# Electron affinity, ionisation energy and minimum direct gap of films with (001) faces: calculated values

The following table presents the electron affinity, ionisation energy and minimum direct gap of 6 films with (001) faces, as calculated with RPBE using VASP. The calculations rest on crystal structures obtained beforehand by relaxation with PBEsol.

```
crystal         crystal structure                    film  electron affinity (eV)  ionisation energy (eV)  minimum direct gap (eV)
PtP2(001)                    Pa-3                   5.7 Å                   4.754                    5.30                      0.5
TiO2(001)                       –  12 Å, O at the surface                   4.566                    6.00                      1.8
GaInO3(001)                  C2/m                  11.8 Å                   5.642                    6.33                      0.7
Ti5S2O8(001)                    –  12 Å, S at the surface                   5.827                    6.80                      1.0
Sc2TaNbO8(001)               Immm                  10.3 Å                   4.745                    6.87                      2.1
TiGe2O6(001)                   C2                  17.3 Å                   4.517                    8.20                      3.8
```

The minimum direct gap ranges from 0.5 eV for PtP2(001) to 3.8 eV for TiGe2O6(001). In general, the minimum direct gap tends to be larger where the ionisation energy is higher. GaInO3(001) and TiO2(001) do not follow the tendency. The ionisation energy is 6.33 eV for GaInO3(001) and 6.00 eV for TiO2(001), so higher for GaInO3(001), while the minimum direct gap of GaInO3(001) (0.7 eV) is smaller than that of TiO2(001) (1.8 eV). Among the crystals in the table, 3 contain titanium. Their mean minimum direct gap is 2.2 eV, compared with 1.1 eV for the remainder.